We look at 12 crystals that contain chromium in this table. The columns hold the longitudinal speed of sound, Debye temperature and shear modulus. Every value was calculated with UPET using PET-OMat-S.

| crystal | structure | longitudinal speed of sound (km/s) | elastic Debye temperature (K) | shear modulus (GPa) |
|---|---|---|---|---|
| TaCr2CN2 | P3m1 | 7.8 | 718.84 | 203.93 |
| Ta3CrCN3 | Pm | 6.8 | 599.20 | 203.25 |
| Mg2CrMoN4 | P-3m1 | 9.1 | 876.54 | 177.70 |
| HfCrN2 | P-6m2 | 6.7 | 580.57 | 153.53 |
| Hf2TiCrN4 | P-3m1 | 6.4 | 540.71 | 128.05 |
| NbCr3C4 | C2/m | 7.5 | 672.37 | 120.65 |
| Zr2TiCrN4 | P2/m | 7.6 | 637.10 | 117.72 |
| NbCr4N5 | Immm | 7.5 | 652.33 | 113.34 |
| CrFe3 | P-6m2 | 6.0 | 501.88 | 95.08 |
| CrCoSi | P6_3/mmc | 6.5 | 480.45 | 70.75 |
| TaNb2Cr3N6 | P31m | 6.0 | 347.22 | 38.83 |
| HfCrGa4 | Pmmm | 3.8 | 250.23 | 31.03 |

There is a trend here. As the longitudinal speed of sound goes up, the Debye temperature tends to go up too. Expect some exceptions. The trend does not hold for every pair. Compare Zr2TiCrN4 with NbCr3C4. The longitudinal speed of sound of Zr2TiCrN4 is 7.6 km/s, that of NbCr3C4 is 7.5 km/s. But the Debye temperature of Zr2TiCrN4 is lower, at 637.10 K against 672.37 K. In this set, Mg2CrMoN4 has the highest longitudinal speed of sound: 9.1 km/s. HfCrGa4 lies at the other end, with 3.8 km/s.